**Distance to the site's neighbours and gap between filled and empty levels in a set of mercury-doped crystals that contain tellurium**

The table lists the distance to the site's neighbours and gap between filled and empty levels of 9 mercury-doped crystals that contain tellurium, calculated with PBEsol in VASP 6.6.1.

| crystal | crystal structure | defect | mean distance to neighbours (Å) | gap between filled and empty levels (eV) |
|---|---|---|---|---|
| Sc2GeTe4 | – | Hg-doped, sheet, cell of 28 atoms | 3.34 | 0.00 |
| Cd4Te3Se | R3m | Hg-doped, cell of 32 atoms | 2.75 | 0.15 |
| MgTe | wurtzite | Hg-doped, cell of 36 atoms | 2.83 | 1.91 |
| Cd4TeSe2S | P3m1 | Hg-doped, cell of 32 atoms | 2.64 | 0.00 |
| Mg2Cd3Te5 | R3m | Hg-doped, cell of 30 atoms | 2.82 | 0.93 |
| ZnCd2Te3 | P3m1 | Hg-doped, cell of 24 atoms | 2.80 | 0.52 |
| BiSbTe3 | – | Hg-doped, sheet, cell of 20 atoms | 3.35 | 0.00 |
| Li2ZrTeO6 | R3 | Hg-doped, cell of 40 atoms | 2.17 | 0.00 |
| CdTe | zinc blende | Hg-doped, cell of 32 atoms | 2.82 | 0.54 |

Although Hg-doped MgTe and Hg-doped Mg2Cd3Te5 are close in distance to the site's neighbours (2.83 Å against 2.82 Å), their gaps between filled and empty levels are clearly apart: 1.91 eV for Hg-doped MgTe and 0.93 eV for Hg-doped Mg2Cd3Te5. Comparing the distance to the site's neighbours with the gap between filled and empty levels across the table reveals no clear pattern.